Calculated values (r2SCAN, VASP) of the density of states near the Fermi level and Fermi velocity are listed for 7 crystals with the Heusler structure that contain palladium. All structures were first relaxed with PBEsol.

```
crystal  DOS within 0.2 eV of the Fermi level (states/eV per atom)  mean Fermi velocity (×10⁵ m/s)
FeCoPd2                                                      1.626                           2.102
AgPd2Ge                                                      0.415                           8.141
AuPd2Ge                                                      0.529                           6.978
YInPd2                                                       0.465                           7.078
LiPd2Ge                                                      0.415                           7.699
LiGaPd2                                                      0.419                           6.658
MnPd2Ge                                                      0.404                           7.232
```

Range of the density of states near the Fermi level: from 0.404 states/eV per atom for MnPd2Ge to 1.626 states/eV per atom for FeCoPd2. Crystals with a higher density of states near the Fermi level mostly have a lower Fermi velocity.

Counterexample: AgPd2Ge and MnPd2Ge. Density of states near the Fermi level: 0.415 states/eV per atom and 0.404 states/eV per atom. Fermi velocity: 8.141 ×10⁵ m/s and 7.232 ×10⁵ m/s. So AgPd2Ge has the higher density of states near the Fermi level and yet the higher Fermi velocity. Mean density of states near the Fermi level: 0.441 states/eV per atom for the 4 crystals that contain germanium, 0.837 states/eV per atom for the rest.